Crystals of two elements: maximum zone-centre phonon frequency without LO shift, minimum optical phonon frequency and bulk modulus

Below are maximum zone-centre phonon frequency without LO shift, minimum optical phonon frequency and bulk modulus for 10 crystals of two elements. The values come from SevenNet-0 calculations run in SevenNet 0.13.0.

```
crystal,structure,"max. phonon at Γ, no LO shift (cm⁻¹)",min. optical phonon at Γ (cm⁻¹),bulk modulus (GPa)
TiCu3,Cu3Au type,236.70,146.7,85.67
Rh2W,Cmcm,202.20,55.7,293.36
Ni7Pd,Pmmm,302.24,68.1,217.88
Fe3Pt,Cu3Au type,219.74,78.2,156.72
Pd2Si,antifluorite,269.60,168.0,164.40
MgZn2,cubic Laves,257.95,62.1,55.51
Si7C,P-4m2,584.56,127.3,99.23
MnCo3,P-6m2,306.99,112.8,208.73
Ge11Sn,Cm,202.57,40.7,41.61
FeRu,R-3m,239.26,53.0,325.89
```

The bulk modulus ranges from 41.61 GPa for Ge11Sn to 325.89 GPa for FeRu. Across these crystals, minimum optical phonon frequency does not follow bulk modulus in any clear way.